### Calculated degree of spin polarisation near the Fermi level and Fermi velocity of crystals that contain manganese

This report covers 9 crystals that contain manganese. For each of them I calculated the degree of spin polarisation near the Fermi level and Fermi velocity with PBEsol in Quantum ESPRESSO 7.5, and the table gives the values.

| crystal | structure | degree of spin polarisation (%) | mean Fermi velocity (×10⁵ m/s) |
|---|---|---|---|
| MnNi2Pt | R-3m | 8.3 | 2.50 |
| MnCoNi2 | Pmmm | 11.9 | 1.76 |
| MnO | P4_2/mmc | 13.7 | 2.74 |
| MnIr | P4/mmm | 15.6 | 4.90 |
| MnNi2Pt | Pmm2 | 18.2 | 2.44 |
| NbMn | Cmmm | 34.8 | 3.90 |
| MnPd | P4/mmm | 37.4 | 6.07 |
| MgMn | CsCl type | 43.7 | 3.78 |
| Mn2AlW | Heusler | 64.1 | 2.39 |

- The degree of spin polarisation near the Fermi level ranges from 8.3 % for MnNi2Pt (R-3m) to 64.1 % for Mn2AlW.
- I looked for a trend between Fermi velocity and degree of spin polarisation near the Fermi level but found none that is clear in these data.
- Averaged over the 3 crystals that contain nickel, the degree of spin polarisation near the Fermi level is 12.8 %. For the rest it is 34.9 %.